Elastic constant C13, formation energy and minimum optical phonon frequency of crystals of four elements

We calculated the elastic constant C13, formation energy and minimum optical phonon frequency of 16 crystals of four elements with PET-OMat-S, using UPET. The results are listed below.

```
crystal              C13 (GPa)  formation energy (eV/atom)  min. optical phonon at Γ (cm⁻¹)
Al3Ga3Sb5P (P3m1)           23                      -0.153                            30.57
GaIn6SbAs6 (R3m)            25                      -0.224                            24.16
Zn4Te2SeS (P3m1)            28                      -0.565                            34.03
MgCuPI (P4/mmm)             29                      -0.056                          -111.46
Zn6TeSe4S (P3m1)            30                      -0.665                            30.19
Sn8Te4SeS3 (R-3m)           37                      -0.346                           -53.14
La2AgAuSb4 (P-4m2)          43                      -0.762                            41.20
AlGa2In2P5 (I-4m2)          52                      -0.371                            57.63
AlFeAsN (P3m1)              63                       0.031                            97.34
LaCoAuGe2 (I-4m2)           72                      -0.523                            65.26
TiNbAl3Ni3 (R3m)            82                      -0.429                            82.96
AlInCoCu (P4mm)             85                      -0.141                           101.20
Nb2Fe8WMo (P3m1)            97                      -0.065                            83.24
MnCo2RuPb2 (P-3m1)         100                       0.377                            89.45
TiNbAl2Co4 (P4/mmm)        109                      -0.526                           165.81
Pt2Ir2SiGe (P3m1)          161                      -0.318                            85.22
```

The elastic constant C13 ranges from 23 GPa for Al3Ga3Sb5P to 161 GPa for Pt2Ir2SiGe. Compared pair by pair, the crystal whose elastic constant C13 is higher usually has the higher minimum optical phonon frequency too. MgCuPI and Al3Ga3Sb5P run counter to this tendency. The elastic constant C13 of MgCuPI (29 GPa) exceeds that of Al3Ga3Sb5P (23 GPa), whereas the minimum optical phonon frequency of MgCuPI (-111.46 cm⁻¹) is lower than that of Al3Ga3Sb5P (30.57 cm⁻¹). The mean elastic constant C13 is 30 GPa among the 3 crystals that contain antimony and 73 GPa among the rest. In this table, imaginary frequencies carry a negative sign. Any such value indicates that the structure is not stable in its present form.